# Iridium-doped crystals that contain aluminium: change in volume per atom, substitution energy and distance to the site's neighbours

The table below lists the change in volume per atom, substitution energy and distance to the site's neighbours of 8 iridium-doped crystals that contain aluminium, which we calculate with MACE-MPA-0 in MACE 0.3.16.

| crystal | crystal structure | defect | change in volume (%) | substitution energy (eV) | mean distance to neighbours (Å) |
|---|---|---|---|---|---|
| MnAlCo2 | Heusler | Ir-doped, cell of 32 atoms | 1.462 | -0.4 | 2.5449 |
| AlRu | CsCl type | Ir-doped, cell of 32 atoms | 0.755 | 1.9 | 2.6075 |
| NbAlCo2 | Heusler | Ir-doped, cell of 32 atoms | 1.254 | -0.4 | 2.6332 |
| Al | Immm | Ir-doped, cell of 48 atoms | -1.302 | -1.7 | 2.7890 |
| AlCu | R-3m | Ir-doped, cell of 32 atoms | -1.000 | -1.2 | 2.6708 |
| Al2NiRu | P4/mmm | Ir-doped, cell of 32 atoms | -0.132 | -0.6 | 2.7363 |
| Al6CoRh2Ru3 | Cmmm | Ir-doped, cell of 48 atoms | 0.500 | -1.0 | 2.6233 |
| TaAlCo2 | Heusler | Ir-doped, cell of 32 atoms | 1.225 | -0.4 | 2.6315 |

For change in volume per atom, the values run between -1.302 % for Ir-doped Al and 1.462 % for Ir-doped MnAlCo2. The table shows a tendency for change in volume per atom and substitution energy to rise together. The tendency does not hold for Ir-doped MnAlCo2 and Ir-doped AlRu. With 1.462 % against 0.755 %, Ir-doped MnAlCo2 has the larger change in volume per atom, yet its substitution energy (-0.4 eV) is lower than that of Ir-doped AlRu (1.9 eV).

All defects here carry no charge. We take their energies for atoms exchanged with the pure elements.